Computed birefringence and mean nearest-neighbour distance of crystals that contain iodine

In the unnamed code, we ran r2SCAN calculations on 18 crystals that contain iodine. The table holds the resulting birefringence and mean nearest-neighbour distance.

<table>
<tr><th>crystal</th><th>birefringence, extraordinary less ordinary index</th><th>mean nearest-neighbour distance (Å)</th></tr>
<tr><td>RbI (rock salt)</td><td>0.0000</td><td>3.700</td></tr>
<tr><td>K4I3Cl (Im-3m)</td><td>0.0000</td><td>3.630</td></tr>
<tr><td>K2ICl (P4/mmm)</td><td>−0.0096</td><td>3.382</td></tr>
<tr><td>K3I2Cl (P-3m1)</td><td>−0.0093</td><td>3.373</td></tr>
<tr><td>K2Na3I5 (I4/mmm)</td><td>−0.0044</td><td>3.237</td></tr>
<tr><td>NaI (rock salt)</td><td>0.0000</td><td>3.230</td></tr>
<tr><td>Cs2ZrI6 (Fm-3m)</td><td>0.0000</td><td>3.165</td></tr>
<tr><td>LiI (rock salt)</td><td>0.0000</td><td>3.009</td></tr>
<tr><td>BaIF (P4/nmm)</td><td>−0.0415</td><td>2.998</td></tr>
<tr><td>Ba2IBrF2 (P4mm)</td><td>−0.0366</td><td>2.944</td></tr>
<tr><td>Ba4I2BrClF4 (I4mm)</td><td>−0.0368</td><td>2.918</td></tr>
<tr><td>Ba2IClF2 (P4mm)</td><td>−0.0373</td><td>2.905</td></tr>
<tr><td>AgI (zinc blende)</td><td>0.0000</td><td>2.848</td></tr>
<tr><td>Rb2IBrO6 (R3m)</td><td>−0.1312</td><td>2.006</td></tr>
<tr><td>InI3O9 (P6_3)</td><td>−0.1240</td><td>1.836</td></tr>
<tr><td>ScI3O9 (P6_3)</td><td>−0.1604</td><td>1.830</td></tr>
<tr><td>GaI3O9 (P6_3)</td><td>−0.1025</td><td>1.827</td></tr>
<tr><td>AlI3O9 (P6_3)</td><td>−0.0891</td><td>1.821</td></tr>
</table>

In most cases, the crystals whose birefringence is higher are also those whose mean nearest-neighbour distance is larger. Not every pair fits. Take AgI (birefringence 0.0000, mean nearest-neighbour distance 2.848 Å) and K2ICl (birefringence -0.0096, mean nearest-neighbour distance 3.382 Å): AgI has the higher birefringence, yet its mean nearest-neighbour distance is smaller. Look at the series AlI3O9 1.821 Å, GaI3O9 1.827 Å, InI3O9 1.836 Å. One element goes down its group from left to right, and the mean nearest-neighbour distance increases every time. The mean nearest-neighbour distance ranges from 1.821 Å for AlI3O9 to 3.700 Å for RbI.